### Calculated volume per atom, maximum zone-centre phonon frequency without LO shift and density of crystals of space group P-3m1

The table lists the volume per atom, maximum zone-centre phonon frequency without LO shift and density of 14 crystals of space group P-3m1, calculated with MACE-MPA-0 in MACE. Unlike the other columns, the mean atomic mass is obtained directly from the formula and not from the calculations.

```
crystal     volume per atom (Å³)  mean atomic mass (u)  max. phonon at Γ, no LO shift (cm⁻¹)  density (g/cm³)
Co2RuSi6                   13.69                  43.0                                354.85             5.22
Pt3Mo2                     15.86                 155.4                                193.41            16.28
InTl2CuCl6                 29.02                  80.0                                254.72             4.58
Au3Bi2PS6                  20.57                 102.7                                242.32             8.29
ScAl2InO6                  10.94                  31.0                                737.97             4.70
ZnAg2SnO4                  14.52                  58.0                                536.95             6.63
Ta3Cu2                     16.54                 134.0                                190.40            13.45
Mg3Te2Se                   24.63                  67.8                                267.35             4.57
HfWN2                      11.05                  97.6                                421.57            14.67
Sc5GaN6                    11.17                  31.5                                637.11             4.69
Y2PTe2O                    21.65                  80.0                                239.98             6.14
VWC2                       10.05                  64.7                                632.59            10.69
Y2GaInO6                   14.51                  45.8                                618.79             5.25
CrPtSe2                    19.05                 101.3                                175.52             8.82
```

Crystals with a larger volume per atom generally have a lower maximum zone-centre phonon frequency without LO shift. Contrary to this tendency, the maximum zone-centre phonon frequency without LO shift of InTl2CuCl6 (254.72 cm⁻¹) is higher than that of Ta3Cu2 (190.40 cm⁻¹), even though the volume per atom of InTl2CuCl6 (29.02 Å³) is larger than that of Ta3Cu2 (16.54 Å³). Mg3Te2Se and Pt3Mo2 also run counter to the tendency. Although Mg3Te2Se has the larger volume per atom, at 24.63 Å³ compared with 15.86 Å³, its maximum zone-centre phonon frequency without LO shift of 267.35 cm⁻¹ is higher than the 193.41 cm⁻¹ of Pt3Mo2. The volume per atom of ScAl2InO6 (10.94 Å³) is close to that of HfWN2 (11.05 Å³). Their maximum zone-centre phonon frequency without LO shift, however, differs clearly, at 737.97 cm⁻¹ and 421.57 cm⁻¹.